### Formation energy, lattice parameter c and mean nearest-neighbour distance results for crystals of space group P4/m that contain carbon

This record gives calculated formation energy, lattice parameter c and mean nearest-neighbour distance for 8 crystals of space group P4/m that contain carbon. The calculations were run in MACE with MACE-MPA-0.

| crystal | formation energy (eV/atom) | c (Å) | mean nearest-neighbour distance (Å) |
|---|---|---|---|
| LaNdB4C4 | −0.48 | 3.8849 | 1.78 |
| LaYB4C4 | −0.48 | 3.7622 | 1.77 |
| LaScB4C4 | −0.39 | 3.6086 | 1.76 |
| CaMnB4C4 | 0.04 | 3.6686 | 1.75 |
| CaZrB4C4 | −0.32 | 3.4097 | 1.73 |
| CaHfB4C4 | −0.30 | 3.3400 | 1.73 |
| CaTiB4C4 | −0.19 | 3.3576 | 1.72 |
| CaTaB4C4 | −0.07 | 3.2149 | 1.72 |

For CaTiB4C4 −0.19 eV/atom, CaZrB4C4 −0.32 eV/atom, CaHfB4C4 −0.30 eV/atom, with one element moving down its group, the formation energy followed no consistent trend. In most cases, the crystals with the larger mean nearest-neighbour distance showed the lower formation energy. CaMnB4C4 and CaTiB4C4 went against this trend. CaMnB4C4 had the larger mean nearest-neighbour distance of the two (1.75 Å against 1.72 Å), yet its formation energy was higher: 0.04 eV/atom against −0.19 eV/atom. The 5 crystals that contain calcium had a mean formation energy of −0.17 eV/atom, the others one of −0.45 eV/atom. Whether each of these crystals could be synthesised was outside what the calculations showed. Some had been proposed only on paper.